**Volume per atom and effective electron mass of crystals with the cubic perovskite structure**

For 13 crystals with the cubic perovskite structure, the volume per atom and effective electron mass were calculated with r2SCAN using VASP, and the results are collected in the table below. Unlike the other columns, the mean atomic mass is taken from the formula rather than from the calculations.

| crystal | volume per atom (Å³) | mean atomic mass (u) | electron mass (mₑ) |
|---|---|---|---|
| CaLiH3 | 9.406 | 10.0 | 0.5 |
| ScAlO3 | 9.412 | 24.0 | 0.6 |
| NaMnH3 | 10.486 | 16.2 | 1.2 |
| LiZnF3 | 12.514 | 25.9 | 0.5 |
| BaLiH3 | 12.712 | 29.5 | 0.4 |
| CaHfO3 | 13.463 | 53.3 | 0.5 |
| RbZnF3 | 13.887 | 41.6 | 0.4 |
| CsCaH3 | 19.564 | 35.2 | 0.5 |
| CsSrH3 | 23.042 | 44.7 | 0.5 |
| CsGeBr3 | 33.849 | 89.1 | 0.1 |
| CaLiBr3 | 35.886 | 57.3 | 0.5 |
| CsCaBr3 | 37.281 | 82.5 | 0.3 |
| LiPbBr3 | 40.889 | 90.8 | 0.2 |

At 40.889 Å³, the volume per atom of LiPbBr3 exceeds that of every other entry, and at 9.406 Å³, the volume per atom of CaLiH3 is below all the rest. As a rule, though not without exceptions, the crystals with a larger volume per atom are also those with a higher mean atomic mass. CsCaH3 and CaHfO3 illustrate an exception: the volume per atom of CsCaH3 (19.564 Å³) is larger than that of CaHfO3 (13.463 Å³), but the mean atomic mass of CsCaH3 (35.2 u) is lower than that of CaHfO3 (53.3 u). Among the crystals that contain bromine, 4 in all, the mean volume per atom comes to 36.976 Å³, whereas the other entries give a mean of 13.832 Å³.